## Results for crystals of space group P3m1: minimum optical phonon frequency and shear modulus

Below are 8 crystals of space group P3m1. For each, the minimum optical phonon frequency and shear modulus were calculated. The calculations used PBE in VASP.

| crystal | min. optical phonon at Γ (cm⁻¹) | shear modulus (GPa) |
|---|---|---|
| WMoN2 | 94.56 | 75 |
| Hg4SeS3 | 19.59 | 15 |
| Zn4Te2SeS | 31.58 | 24 |
| AlNiCu2 | 92.04 | 54 |
| Mg2Hg2SeS3 | 23.82 | 17 |
| Ga3AlN4 | 108.56 | 108 |
| HgSiSbN | 37.45 | 24 |
| YScAlN3 | 139.55 | 111 |

In most pairs of crystals, the one with the higher minimum optical phonon frequency also has the higher shear modulus. Averaged over the 3 crystals that contain aluminium, the shear modulus is 91 GPa. Averaged over the others, it is 31 GPa.